**Band gaps of crystals that contain sulfur**

6 crystals that contain sulfur were calculated with RS-DDH in VASP. The table gives their band gaps. All geometries come from a prior relaxation with r2SCAN+D3(BJ). Unlike the other columns, mean atomic mass follows directly from the formula.

| crystal | mean atomic mass (u) | band gap (eV) |
|---|---|---|
| ZrS2 (R-3m) | 51.8 | 2.0 |
| SnS2 (CdI2 type) | 60.9 | 2.3 |
| GeS2 (P4_2/nmc) | 45.6 | 2.5 |
| SiS2 (P4_2/nmc) | 30.7 | 3.0 |
| H8C13S (P2/c) | 8.9 | 4.0 |
| H8C9S (P2_1/c) | 8.2 | 4.7 |

The band gap is largest for H8C9S at 4.7 eV and smallest for ZrS2 at 2.0 eV. The mean atomic mass and the band gap tend to move in opposite directions across the table. SnS2 and ZrS2 go against this: SnS2 has the higher mean atomic mass (60.9 u against 51.8 u), yet its band gap is larger, 2.3 eV against 2.0 eV.